**Computed band gap and ionisation energy of selected films that contain chlorine**

This table gives calculated values of the band gap and ionisation energy for 9 films that contain chlorine. All calculations were carried out with HSEsol in VASP. Each crystal structure was first relaxed with PBEsol, and the calculations were then performed on the relaxed structures.

```
crystal           crystal structure                    film  band gap (eV)  ionisation energy (eV)
Li3ICl2(110)                 I4/mmm                  13.7 Å            5.6                    6.91
NaCl(110)                 rock salt                   9.9 Å            5.6                    7.21
CaCl2(110)                 fluorite                   9.4 Å            5.8                    7.24
Na4H2ClF(11-20)                   –   7 Å, F at the surface            3.7                    4.68
LiCl(001)                 rock salt                  10.1 Å            7.1                    8.07
Na2HCl(11-20)                     –  7 Å, Cl at the surface            4.2                    5.54
Na4H2ICl(11-20)                   –   7 Å, I at the surface            4.3                    6.04
Na4H2BrCl(11-20)                  –  7 Å, Br at the surface            4.3                    5.78
Ca2ClF3(010)                      –  7 Å, Cl at the surface            7.5                    9.10
```

The highest ionisation energy here is that of Ca2ClF3(010), 9.10 eV, and the lowest is found for Na4H2ClF(11-20), 4.68 eV. On the whole, the ionisation energy is higher where the band gap is larger. The 4 crystals that contain hydrogen have a mean ionisation energy of 5.51 eV, compared with 7.71 eV for the others.